## Density, minimum optical phonon frequency, maximum zone-centre phonon frequency without LO shift and Poisson's ratio across crystals of space group Pm that contain nitrogen, computed values

For 8 crystals of space group Pm that contain nitrogen we computed the density, minimum optical phonon frequency, maximum zone-centre phonon frequency without LO shift and Poisson's ratio with MACE-MPA-0 in MACE 0.3.16, and the results are collected in the table.

\begin{tabular}{lrrrr}
\hline
crystal & density (g/cm³) & min. optical phonon at Γ (cm⁻¹) & max. phonon at Γ, no LO shift (cm⁻¹) & Poisson's ratio \\
\hline
Ge3Sn3N8 & 5.491 & 59 & 782.68 & 0.36 \\
GeSn2N4 & 5.564 & 64 & 766.42 & 0.37 \\
Hf3Ge3N8 & 7.153 & 59 & 745.57 & 0.31 \\
Hf2GeN4 & 7.703 & 65 & 699.63 & 0.32 \\
Sc2GaAsN4 & 4.441 & 82 & 658.08 & 0.32 \\
YGaIn2N4 & 5.957 & 73 & 565.83 & 0.34 \\
Nb3WC2N2 & 9.728 & 131 & 546.26 & 0.34 \\
ZrNb3C2N2 & 7.492 & 119 & 527.92 & 0.36 \\
\hline
\end{tabular}

In the maximum zone-centre phonon frequency without LO shift column the two ends are Ge3Sn3N8 and ZrNb3C2N2: Ge3Sn3N8 has the highest maximum zone-centre phonon frequency without LO shift with 782.68 cm⁻¹, and ZrNb3C2N2 the lowest maximum zone-centre phonon frequency without LO shift with 527.92 cm⁻¹. Crystals with a higher minimum optical phonon frequency tend to have a lower maximum zone-centre phonon frequency without LO shift, though this is not a strict rule. Compare GeSn2N4 with Hf3Ge3N8. Although GeSn2N4 has a higher minimum optical phonon frequency (64 cm⁻¹ versus 59 cm⁻¹), its maximum zone-centre phonon frequency without LO shift is higher (766.42 cm⁻¹ versus 745.57 cm⁻¹). For the 4 crystals that contain germanium, the maximum zone-centre phonon frequency without LO shift averages 748.58 cm⁻¹, compared with 574.52 cm⁻¹ for all the others.